For 6 crystals that contain zinc, the bulk modulus, Young's modulus and formation energy were calculated with MACE-MPA-0 using MACE, and the results are collected in the table below.

| crystal | bulk modulus (GPa) | Young's modulus (GPa) | formation energy (eV/atom) |
|---|---|---|---|
| Mg2ZnHgO4 (Imm2) | 121.8 | 128.9 | -1.75 |
| Mg3Zn3Al3GaO12 (Cm) | 155.3 | 137.0 | -2.42 |
| Mg2Zn3O5 (Cm) | 124.3 | 119.7 | -2.04 |
| ZnCd2NiSe4 (Pm) | 46.7 | 37.6 | -0.44 |
| MgZn4CdO6 (Cmmm) | 155.8 | 159.8 | -1.57 |
| Zn4HgS5 (I-4m2) | 65.7 | 71.2 | -0.67 |

As a rule, though not without exceptions, the crystals with a higher formation energy are those with a lower bulk modulus. One departure from the trend involves MgZn4CdO6 and Mg2Zn3O5. The formation energy is -1.57 eV/atom for MgZn4CdO6 and -2.04 eV/atom for Mg2Zn3O5, whereas the bulk modulus is 155.8 GPa and 124.3 GPa respectively, so the bulk modulus of MgZn4CdO6 is higher despite its higher formation energy. In terms of formation energy, ZnCd2NiSe4 (-0.44 eV/atom) and Mg3Zn3Al3GaO12 (-2.42 eV/atom) mark the two ends of the range.